Minimum direct gaps of crystals of space group P3_221 that contain oxygen

This exercise uses 10 crystals of space group P3_221 that contain oxygen. Their minimum direct gaps come from calculations with PBE in GPAW 26.7.0. The crystal structures were relaxed beforehand with PBEsol. The mean atomic mass is not a calculated result. It follows from the formula.

| crystal | minimum direct gap (eV) | mean atomic mass (u) |
|---|---|---|
| HfO2 | 4.62 | 70 |
| SnO2 | 1.83 | 50 |
| AlSbO4 | 2.78 | 35 |
| GeO2 | 3.54 | 35 |
| AlAsO4 | 4.16 | 28 |
| TiO2 | 3.54 | 27 |
| AlPO4 | 5.88 | 20 |
| SiO2 | 6.14 | 20 |
| AlNO4 | 5.82 | 17 |
| CO2 | 6.49 | 15 |

The mean atomic mass and the minimum direct gap mostly move in opposite ways. A crystal with a higher mean atomic mass usually has a smaller minimum direct gap. HfO2 has a higher mean atomic mass than AlSbO4 (70 u against 35 u). Yet its minimum direct gap is larger: 4.62 eV against 2.78 eV.